Computed elastic constant C12, formation energy, longitudinal speed of sound and Poisson's ratio for crystals that contain nickel

The table lists elastic constant C12, formation energy, longitudinal speed of sound and Poisson's ratio for 6 crystals that contain nickel, all computed with r2SCAN in VASP 6.6.1.

| crystal | structure | C12 (GPa) | formation energy (eV/atom) | longitudinal speed of sound (km/s) | Poisson's ratio |
|---|---|---|---|---|---|
| NiP2 | Pa-3 | 43 | -0.4180 | 7.9 | 0.203 |
| YNi2 | cubic Laves | 103 | -0.3859 | 5.1 | 0.329 |
| AlNi | R-3m | 110 | -0.4185 | 6.6 | 0.310 |
| NiAu2Sn | P4/mmm | 130 | 0.0605 | 3.5 | 0.427 |
| TiAlNi2 | Heusler | 152 | -0.6496 | 6.6 | 0.321 |
| VNiSi | half-Heusler | 155 | -0.3707 | 7.0 | 0.349 |

At 0.0605 eV/atom, the formation energy of NiAu2Sn is the highest here. The formation energy of TiAlNi2, -0.6496 eV/atom, is the lowest. The formation energy and the Poisson's ratio tend to move together: higher formation energy, higher Poisson's ratio. NiP2 breaks the pattern relative to TiAlNi2, with a higher formation energy (-0.4180 eV/atom vs -0.6496 eV/atom) but a lower Poisson's ratio (0.203 vs 0.321). With almost equal formation energy (-0.4180 eV/atom and -0.4185 eV/atom), NiP2 and AlNi still differ clearly in Poisson's ratio (0.203 and 0.310).